For 9 crystals of four elements I computed the volume per atom, electronic permittivity and maximum zone-centre phonon frequency without LO shift with PBEsol. The calculations were carried out in the unnamed plane-wave code, and the table summarizes the results.

| crystal | volume per atom (Å³) | electronic relative permittivity | max. phonon at Γ, no LO shift (cm⁻¹) |
|---|---|---|---|
| SiGe2SnO8 (Immm) | 9.7 | 4.268 | 850 |
| AlGaCu2O4 (R-3m) | 10.4 | 5.885 | 774 |
| Ba2TaBiO6 (C2/m) | 15.5 | 5.680 | 759 |
| BaSrTi2O6 (Cm) | 12.2 | 6.114 | 735 |
| MgZnCd2S4 (Pm) | 22.7 | 5.567 | 334 |
| Cs2TiBr3Cl3 (R3m) | 31.6 | 3.690 | 319 |
| ZnPbSeS (R3m) | 27.6 | 8.049 | 295 |
| Na4AgBr2F3 (Immm) | 18.2 | 2.822 | 289 |
| Ba2IClF2 (P4mm) | 26.2 | 3.363 | 274 |

The volume per atom ranges from 9.7 Å³ for SiGe2SnO8 to 31.6 Å³ for Cs2TiBr3Cl3. Crystals with a higher maximum zone-centre phonon frequency without LO shift tend to have a smaller volume per atom, although the trend is not strict. The trend breaks down for Cs2TiBr3Cl3 relative to Na4AgBr2F3. Its maximum zone-centre phonon frequency without LO shift is higher, at 319 cm⁻¹ against 289 cm⁻¹, but its volume per atom is larger, at 31.6 Å³ against 18.2 Å³. Splitting the table, the 4 crystals that contain oxygen average 11.9 Å³ in volume per atom, while the others average 25.3 Å³.

Calculations of this kind do not show whether all of these crystals can be made, and some of them exist only on paper.